Calculated values of the density of states near the Fermi level and density are reported here for 14 crystals of space group P3m1. All calculations were carried out in the unnamed code at the LDA level.

| crystal | DOS within 0.2 eV of the Fermi level (states/eV per atom) | density (g/cm³) |
|---|---|---|
| Si3Ge4Sn | 0.11 | 4.6 |
| Ge3Pb | 0.17 | 6.7 |
| Zr3Ti3C4 | 0.27 | 5.8 |
| GaCuO2 | 0.40 | 6.0 |
| InAgO2 | 0.40 | 6.9 |
| Pt2TeSe2S | 0.51 | 9.7 |
| Zr3Nb3C4 | 0.56 | 7.2 |
| Ta3Nb3C4 | 0.58 | 11.3 |
| Fe3NiPdPt | 0.61 | 11.9 |
| Ti3Nb3C4 | 0.62 | 6.4 |
| Re2TeSe2S | 0.79 | 9.8 |
| VWN2 | 0.79 | 10.1 |
| Ti2Cu3Mo | 0.95 | 8.0 |
| Co5NiPd2 | 0.98 | 10.5 |

Where the density of states near the Fermi level is higher, the density is mostly higher too. Against the trend, a higher density of states near the Fermi level is found for Ti2Cu3Mo than for Ta3Nb3C4 (0.95 states/eV per atom and 0.58 states/eV per atom), whereas the density of Ti2Cu3Mo is lower: 8.0 g/cm³, compared with 11.3 g/cm³. Ti3Nb3C4 and Pt2TeSe2S also depart from the tendency. Although a higher density of states near the Fermi level is obtained for Ti3Nb3C4 (0.62 states/eV per atom, compared with 0.51 states/eV per atom for Pt2TeSe2S), its density of 6.4 g/cm³ is lower than the 9.7 g/cm³ found for Pt2TeSe2S.